Computed band gap and volume per atom of crystals that contain barium

For 11 crystals that contain barium, the table gives the band gap and volume per atom that the unnamed code yields at the r2SCAN level. The mean atomic mass does not come from the calculations but follows from the formula.

| crystal | structure | mean atomic mass (u) | band gap (eV) | volume per atom (Å³) |
|---|---|---|---|---|
| Ba2MgInGe2 | Pmm2 | 93 | 0.00 | 31.5 |
| BaZrSe3 | Pnma | 93 | 0.66 | 27.9 |
| BaMg2Ge2 | I4/mmm | 66 | 0.00 | 24.7 |
| BaNiS3 | P6_3/mmc | 58 | 0.00 | 21.7 |
| Ba2AlOsS6 | Fm-3m | 68 | 0.00 | 21.6 |
| BaRh2P2 | I4/mmm | 81 | 0.00 | 19.8 |
| Ba3SiO5 | I4/mcm | 58 | 4.01 | 16.7 |
| BaScAlB2O7 | R3 | 29 | 5.02 | 16.1 |
| Ba4Zr2HfPbO12 | I4/mmm | 65 | 3.08 | 15.0 |
| BaSrZrSnO6 | F-43m | 53 | 5.04 | 14.1 |
| Ba3ZrTi2O9 | Cmm2 | 50 | 2.61 | 13.7 |

Where the volume per atom is larger, the mean atomic mass is usually higher too. BaMg2Ge2 and BaRh2P2 run against this tendency: BaMg2Ge2 has the larger volume per atom of the two (24.7 Å³ against 19.8 Å³), yet its mean atomic mass, 66 u, is lower than that of BaRh2P2, 81 u. The volume per atom ranges from 13.7 Å³ for Ba3ZrTi2O9 to 31.5 Å³ for Ba2MgInGe2. The 5 crystals that contain oxygen have a mean volume per atom of 15.1 Å³, the others one of 24.5 Å³.